Calculated distance to the site's neighbours and change in volume per atom for a set of silver-doped crystals

Listed below are 7 silver-doped crystals together with their distance to the site's neighbours and change in volume per atom. These quantities were computed with r2SCAN, and the calculations were run in VASP 6.6.1.

| crystal | crystal structure | defect | mean distance to neighbours (Å) | change in volume (%) |
|---|---|---|---|---|
| InAs | zinc blende | Ag-doped, cell of 32 atoms | 2.5487 | −0.87 |
| BaSi2 | Pnma | Ag-doped, cell of 24 atoms | 2.6664 | −0.30 |
| WO3 | P6/mmm | Ag-doped, cell of 24 atoms | 1.9943 | 0.93 |
| Al2CdSnO6 | P-3m1 | Ag-doped, cell of 40 atoms | 2.2447 | −0.58 |
| BaCd11 | I4_1/amd | Ag-doped, cell of 24 atoms | 3.1959 | −0.82 |
| PdSe2 | Pa-3 | Ag-doped, cell of 24 atoms | 2.7613 | 1.83 |
| BaPd2 | cubic Laves | Ag-doped, cell of 24 atoms | 2.8372 | 0.90 |

The change in volume per atom ranges from −0.87 % for Ag-doped InAs to 1.83 % for Ag-doped PdSe2. In the present set, the distance to the site's neighbours offers no clear indication of the change in volume per atom.